# Films that contain antimony: surface energy and mean nearest-neighbour distance

The surface energy and mean nearest-neighbour distance of 10 films that contain antimony were calculated with MACE-MPA-0 in MACE, and the results are collected in the following table.

```
crystal,crystal structure,film,surface energy (J/m²),mean nearest-neighbour distance (Å)
LaCuSbO(100),P4/nmm,6.1 Å,0.853,2.3964
TiSb2(101),I4/mcm,6.6 Å,0.766,2.7817
Li2PtSb(110),F-43m,9.0 Å,0.599,2.6406
AlGa4SbAs4(010),Cm,6.1 Å,0.542,2.4722
Cu3SbSe4(100),I-42m,5.7 Å,0.468,2.3937
Al3Sb2P(100),Cmc2_1,12.5 Å,0.461,2.4723
In3Sb2As(010),Imm2,6.8 Å,0.385,2.7253
InSb(10-10),wurtzite,16.1 Å,0.369,2.8385
Ga2SbP(11-20),P3m1,8.3 Å,0.359,2.4345
GaInSbP(11-20),R3m,8.6 Å,0.260,2.5268
```

Among these crystals, LaCuSbO(100) has the highest surface energy (0.853 J/m²) and GaInSbP(11-20) the lowest surface energy (0.260 J/m²). Neither a rising nor a falling trend of the surface energy with the mean nearest-neighbour distance can be identified in these data. Averaged over the 3 crystals that contain indium, the surface energy is 0.338 J/m². For the remaining crystals the mean is 0.578 J/m². For LaCuSbO(100) and Cu3SbSe4(100), the mean nearest-neighbour distance is almost the same (2.3964 Å versus 2.3937 Å), whereas the surface energy differs clearly (0.853 J/m² versus 0.468 J/m²).